**Density and volume per atom in crystals that contain tin**

Here we compare 9 crystals that contain tin. We calculate their density and volume per atom with revPBE, using the unnamed plane-wave code. The formula gives the mean atomic mass directly, independent of the calculations. As a rule, revPBE slightly overestimates volumes, which makes the densities slightly too low.

| crystal | structure | density (g/cm³) | volume per atom (Å³) | mean atomic mass (u) |
|---|---|---|---|---|
| Ge5SnN8 | Pm | 5.2 | 13.62 | 42.4 |
| Ba2ZrSnO6 | P4/mmm | 6.4 | 15.11 | 58.1 |
| Ba4Zr2SnPbO12 | I4/mmm | 6.7 | 15.54 | 62.5 |
| SiSn | NiAs type | 5.2 | 23.25 | 73.4 |
| Si2Ge3Sn | Imm2 | 4.4 | 24.71 | 65.5 |
| Sn2SeS | R-3m | 5.4 | 26.98 | 87.1 |
| Sn2SeS | P4/mmm | 5.3 | 27.07 | 87.1 |
| InSn | CsCl type | 6.8 | 28.59 | 116.8 |
| InSn | NiAs type | 6.3 | 31.02 | 116.8 |

Of all entries, InSn (NiAs type) shows the largest volume per atom (31.02 Å³), while Ge5SnN8 shows the smallest volume per atom (13.62 Å³). On the whole, the crystals with the higher mean atomic mass also have the larger volume per atom. Compare SiSn and Si2Ge3Sn. The mean atomic mass of SiSn is higher, 73.4 u against 65.5 u, but its volume per atom is smaller: 23.25 Å³ against 24.71 Å³.